# Data brief: formation energy, density of states near the Fermi level and mean nearest-neighbour distance of crystals that contain ruthenium

For each of 7 crystals that contain ruthenium, the table gives the formation energy, density of states near the Fermi level and mean nearest-neighbour distance as calculated with r2SCAN in VASP.

```
crystal             formation energy (eV/atom)  DOS within 0.2 eV of the Fermi level (states/eV per atom)  mean nearest-neighbour distance (Å)
Pd2Pt3RuSi3 (Amm2)                       -0.64                                                       0.42                                2.424
RuSb4 (P2_1/c)                           -0.03                                                       0.33                                2.681
La2TiRuO6 (P4/mmm)                       -2.97                                                       0.26                                2.102
Nb3Ru (Cmcm)                             -0.18                                                       0.62                                2.721
Ti2Al3PtRu4 (R3m)                        -0.96                                                       0.33                                2.577
Ba2NbRuO6 (P4/mmm)                       -2.71                                                       0.20                                2.160
NiRuSiGe (P2_1)                          -0.41                                                       0.20                                2.396
```

Of all the entries, RuSb4 has the highest formation energy, at -0.03 eV/atom. The lowest formation energy, -2.97 eV/atom, is found for La2TiRuO6. The formation energy and the mean nearest-neighbour distance broadly move together: crystals with a higher formation energy generally have a larger mean nearest-neighbour distance. Compare NiRuSiGe with Ti2Al3PtRu4: the formation energy is -0.41 eV/atom against -0.96 eV/atom, so higher for NiRuSiGe, while the mean nearest-neighbour distance of NiRuSiGe is smaller, 2.396 Å against 2.577 Å.